**Tabulated minimum direct gaps for crystals of four elements**

For 8 crystals of four elements, the minimum direct gaps were computed with CP2K using PBE. The values are collected in the table below. For the structures themselves, a prior relaxation with r2SCAN was used. Unlike the other columns, the mean atomic mass requires no calculation, since it is fixed by the formula.

```
crystal             minimum direct gap (eV)  mean atomic mass (u)
ZrTeH2O6 (R-3)                        3.181                    32
ScGa2InO6 (R3)                        2.990                    40
LaTiNO2 (Pmma)                        0.774                    47
HfSnPb2O6 (P4/mmm)                    2.394                    81
PtSnSeS3 (Ima2)                       0.750                    81
SrAl2B2O7 (R32)                       4.775                    23
ZrTiGe2O8 (P2)                        2.755                    34
YScInN3 (Imm2)                        1.541                    48
```

The largest minimum direct gap in the table, 4.775 eV, belongs to SrAl2B2O7, whereas PtSnSeS3 has the smallest, 0.750 eV. Crystals with a larger minimum direct gap tend to have a lower mean atomic mass. A comparison of HfSnPb2O6 with LaTiNO2 runs the other way. With 2.394 eV against 0.774 eV, the minimum direct gap of HfSnPb2O6 is larger, while its mean atomic mass, 81 u against 47 u, is higher.

Calculations of this kind do not show whether all of these crystals can be made. Some of them exist only on paper.